Listed here are 14 crystals that contain iodine and their minimum optical phonon frequency and mean nearest-neighbour distance, each value calculated by UPET with PET-OMat-S.

```
crystal	structure	min. optical phonon at Γ (cm⁻¹)	mean nearest-neighbour distance (Å)
Ca2SnPI3	P4/mmm	-189.3	3.094
Li2AlInI6	Fm-3m	-159.9	3.113
Li2GaInI6	Fm-3m	-129.1	3.211
KScI2N2	P4/mbm	-59.2	2.347
Na3CuI4	R-3m	-52.5	3.119
CuAu3I4	R-3m	-41.7	2.941
CsCu2I3	Cmcm	-38.2	2.876
Li2CuI3	P-3m1	-28.7	2.933
Na4SrSe2I2	P4/mmm	-25.7	2.960
Cd4Bi6ICl	C2	11.3	2.861
Cs2Cu2IBr5	Fmm2	19.5	2.712
Cs2MnNiI6	P-3m1	20.9	3.065
Pd2Sb2PI	P2_1	44.3	2.607
Ba2PI	R-3m	48.6	3.351
```

Here minimum optical phonon frequency says little about mean nearest-neighbour distance. The 3 crystals that contain lithium have a mean minimum optical phonon frequency of -105.9 cm⁻¹, the rest -23.8 cm⁻¹. Minimum optical phonon frequency spans from -189.3 cm⁻¹ for Ca2SnPI3 to 48.6 cm⁻¹ for Ba2PI.

Phonon frequencies below zero denote imaginary modes and show that this form of the structure is unstable.